## Table of outward shift of the neighbours, defect formation energy and maximum shift of a host atom for aluminium vacancies

The table below holds outward shift of the neighbours, defect formation energy and maximum shift of a host atom for 12 aluminium vacancies. All values were calculated with PET-OMat-S using UPET.

```
crystal      crystal structure                                                                 defect  mean outward shift of neighbours (Å)  defect formation energy (eV)  max. shift of a host atom (Å)
Al6Ni2IrRu3               P4mm       Al vacancy (next to 6 Al, 2 Ir, 2 Ni and 4 Ru), cell of 23 atoms                                -0.022                          3.53                           0.07
ScAlN2                    Cmmm  Al vacancy, +1.6% biaxial strain in the (110) plane, cell of 31 atoms                                 0.217                          5.84                           0.26
GaAl3N4                   P3m1                             Al vacancy (site 2 of 3), cell of 31 atoms                                 0.216                          8.95                           0.23
Al5GaAs6                  Pmm2                             Al vacancy (site 2 of 3), cell of 23 atoms                                -0.115                          3.81                           0.26
AlSb               zinc blende                                           Al vacancy, cell of 53 atoms                                -0.258                          2.08                           0.26
Al                    P6_3/mmc                             Al vacancy (site 1 of 2), cell of 35 atoms                                -0.028                          0.50                           0.04
TiTaAl4                   Amm2                             Al vacancy (site 2 of 4), cell of 35 atoms                                -0.040                          1.47                           0.12
AlRh                 CsCl type                                           Al vacancy, cell of 31 atoms                                 0.015                          0.05                           0.06
AlP                   wurtzite                                           Al vacancy, cell of 35 atoms                                -0.019                          5.25                           0.08
AlCu3                   P4/mmm                                           Al vacancy, cell of 31 atoms                                -0.033                          1.69                           0.04
Al2AsP                    P3m1                    Al vacancy (next to 3 As and 1 P), cell of 31 atoms                                -0.040                          3.89                           0.17
Al2Pt             antifluorite                                           Al vacancy, cell of 47 atoms                                 0.016                          0.84                           0.04
```

Of all entries, the Al vacancy in GaAl3N4 has the highest defect formation energy and the Al vacancy in AlRh the lowest (8.95 eV and 0.05 eV). In most rows a higher defect formation energy goes with a larger maximum shift of a host atom. The Al vacancy in AlP vs the Al vacancy in AlSb: the defect formation energy of the Al vacancy in AlP is higher (5.25 eV vs 2.08 eV), its maximum shift of a host atom smaller (0.08 Å vs 0.26 Å). Contrary to the trend.